Results for crystals of space group Pm that contain tellurium: effective hole mass and band gap

The table below gives the effective hole mass and band gap of 6 crystals of space group Pm that contain tellurium, all calculated with PBEsol in GPAW. For the geometries, I used structures that had been relaxed with PBE beforehand.

```
crystal,hole mass (mₑ),band gap (eV)
NbSbTe5,0.406,0.54
Sc2BiSbTe4Se2,0.291,0.37
Mg4Zn4Te7Se,0.307,1.04
Mg4Zn4TeSe7,0.452,0.92
ScBiSb2Te4Se2,0.394,0.70
Mg4Zn4Te5Se3,0.355,1.06
```

The band gap ranges from 0.37 eV for Sc2BiSbTe4Se2 up to 1.06 eV for Mg4Zn4Te5Se3. Comparing effective hole mass with band gap across these crystals, I find no recognisable pattern. Averaged over the 3 crystals that contain zinc, the band gap is 1.01 eV. For the others it is 0.54 eV.